Using CP2K with LDA, we computed the net spin moment per atom and density of states near the Fermi level of 10 crystals that contain cobalt. The table gives the values. The crystal structures had been relaxed with PBEsol before these calculations. Unlike the other columns, the mean atomic mass followed directly from the formula.

| crystal | structure | net moment per atom (μB) | mean atomic mass (u) | DOS within 0.2 eV of the Fermi level (states/eV per atom) |
|---|---|---|---|---|
| TiIn2CoN4 | P-6m2 | 0.3 | 49.1 | 0.302 |
| Fe5Co3 | Im-3m | 2.3 | 57.0 | 0.413 |
| MnCoB2 | Pmn2_1 | 0.5 | 33.9 | 0.471 |
| CoCu2SnS4 | I-42m | 0.3 | 54.1 | 0.514 |
| Mn2GaCo4Pb | R-3m | 1.2 | 77.8 | 0.521 |
| CaCoNiGe2 | I-4m2 | 0.2 | 60.6 | 0.636 |
| MnCo3Sn3Pb | R3 | 0.4 | 99.4 | 0.871 |
| Fe3Co2Ni | Cmmm | 2.1 | 57.3 | 0.902 |
| Fe2Co4Ni | C2/m | 1.8 | 58.0 | 0.966 |
| CrCoBi2O6 | P4mm | 0.0 | 62.5 | 1.024 |

At the top of the range for net spin moment per atom was Fe5Co3 with 2.3 μB. At the bottom was CrCoBi2O6 with 0.0 μB. The net spin moment per atom did not follow the density of states near the Fermi level in any clear way here. We split the table into the 3 crystals that contain iron and the rest. Their mean net spin moments per atom were 2.1 μB and 0.4 μB.